### Table of elastic constant C13 and Young's modulus for crystals of space group P3m1

Calculations with PET-OMat-S in UPET gave the elastic constant C13 and Young's modulus of 9 crystals of space group P3m1, which the table reports.

<table>
<tr><th>crystal</th><th>C13 (GPa)</th><th>Young's modulus (GPa)</th></tr>
<tr><td>Ta3NbN2</td><td>196</td><td>217</td></tr>
<tr><td>AlInB2N4</td><td>98</td><td>137</td></tr>
<tr><td>Al2Ga3In3P8</td><td>34</td><td>99</td></tr>
<tr><td>Si2Ge</td><td>30</td><td>135</td></tr>
<tr><td>TiTaNbC3</td><td>178</td><td>437</td></tr>
<tr><td>TiTa4NbC6</td><td>199</td><td>445</td></tr>
<tr><td>CrWMo2N4</td><td>155</td><td>453</td></tr>
<tr><td>Al6Pt3Rh</td><td>101</td><td>176</td></tr>
<tr><td>AlCoNi</td><td>76</td><td>184</td></tr>
</table>

In the table, the Young's modulus of CrWMo2N4 (453 GPa) is the highest, and that of Al2Ga3In3P8 (99 GPa) the lowest. Across the table, the elastic constant C13 mostly increases with the Young's modulus. The tendency does not hold for CrWMo2N4 compared with Ta3NbN2. Although the Young's modulus of CrWMo2N4 is higher, at 453 GPa against 217 GPa, its elastic constant C13 of 155 GPa is lower than the 196 GPa of Ta3NbN2. Averaged over the 4 crystals that contain aluminium, the Young's modulus is 149 GPa. For the remaining crystals it is 337 GPa.